For 7 crystals of space group I4/mmm, the formation energy and mean nearest-neighbour distance listed in the table are results of calculations carried out with UPET 0.3.1 at the PET-OMAD-S level. The column of mean atomic masses derives from the formulas and not from the calculations.

| crystal | mean atomic mass (u) | formation energy (eV/atom) | mean nearest-neighbour distance (Å) |
|---|---|---|---|
| InAu3Sb2 | 158.2 | −0.0382 | 2.79 |
| In2AuSn2 | 132.8 | −0.0517 | 3.11 |
| CaAu2Si2 | 98.0 | −0.5414 | 2.59 |
| Ta2NbC3 | 81.8 | −0.6722 | 2.20 |
| Ba2ZnN2 | 73.6 | −0.5200 | 2.12 |
| Ti2Zn5Rh | 65.7 | −0.2731 | 2.66 |
| Mg2Sb | 56.8 | −0.3056 | 2.93 |

Of the crystals in the table, In2AuSn2 has the largest mean nearest-neighbour distance, at 3.11 Å, while Ba2ZnN2 has the smallest, at 2.12 Å. The data suggest that the formation energy is generally higher in crystals whose mean nearest-neighbour distance is larger. One departure from the trend concerns In2AuSn2 and InAu3Sb2. Although the mean nearest-neighbour distance of In2AuSn2 is larger, at 3.11 Å compared with 2.79 Å, its formation energy is lower, −0.0517 eV/atom against −0.0382 eV/atom.